For 6 sheets that contain tellurium we now have net spin moment per atom and band gap, calculated at the r2SCAN+rVV10 level in VASP 6.6.1. They are all in the table. All geometries had been relaxed with PBE+D3(BJ) before this step.

| crystal | form | net moment per atom (μB) | band gap (eV) |
|---|---|---|---|
| VTe2 | 2 layers | 0.450 | 0.0 |
| MnBiSbTe4 | 2 layers | 0.714 | 0.5 |
| MnBi2Te4 | parallel, Te over Te | 0.714 | 0.8 |
| MnBi2Te2Se2 | 2 layers | 0.714 | 1.1 |
| CrGeTe3 | single layer | 0.600 | 0.5 |
| CeTe3 | single layer | 0.219 | 0.0 |

On average, the net spin moment per atom is 0.714 μB for the 3 crystals that contain bismuth and 0.423 μB for the others. Band gap and net spin moment per atom tend to go up together here: where the band gap is larger, the net spin moment per atom is mostly larger as well.